Listed below are 16 crystals that contain silver with their Fermi velocity and density of states near the Fermi level. These are calculated values, obtained with LDA (VWN) in FLEUR MaX-R8.1. The calculations used crystal structures that had previously been relaxed with PBEsol.

| crystal | structure | mean Fermi velocity (×10⁵ m/s) | DOS within 0.2 eV of the Fermi level (states/eV per atom) |
|---|---|---|---|
| TiAg3 | Cu3Au type | 2.339 | 1.469 |
| CoAgPtRu | Pmmm | 2.503 | 1.624 |
| NiAg2Ru | Heusler | 2.598 | 0.749 |
| TaCoAgRu | Pmmm | 2.617 | 0.736 |
| TiAlCoAg | Pmmm | 3.054 | 0.910 |
| AlCoAg2 | P3m1 | 3.841 | 0.673 |
| Zr2Ag | I4/mmm | 4.146 | 0.638 |
| AgW3 | R-3m | 4.832 | 0.580 |
| NbAg | R-3m | 5.562 | 0.860 |
| Ni2AgSn | Heusler | 6.428 | 0.540 |
| LiMgAgSn | F-43m | 8.935 | 0.187 |
| CuAgSn2 | Pmm2 | 9.184 | 0.368 |
| CdAgSb | half-Heusler | 9.240 | 0.319 |
| AlCuAg | P3m1 | 9.310 | 0.295 |
| LiAlAg2 | Heusler | 12.204 | 0.269 |
| MgCdAg2 | Heusler | 13.766 | 0.262 |

In the table, CoAgPtRu has the highest density of states near the Fermi level and LiMgAgSn the lowest density of states near the Fermi level, with values of 1.624 states/eV per atom and 0.187 states/eV per atom respectively. Crystals with a higher Fermi velocity tend, on the whole, to have a lower density of states near the Fermi level.

This does not hold for NbAg and AlCoAg2. The Fermi velocity of NbAg is higher, at 5.562 ×10⁵ m/s against 3.841 ×10⁵ m/s, but its density of states near the Fermi level is higher, at 0.860 states/eV per atom against 0.673 states/eV per atom. Of the crystals in the table, 3 contain ruthenium. Their mean density of states near the Fermi level is 1.036 states/eV per atom, while that of the others is 0.567 states/eV per atom.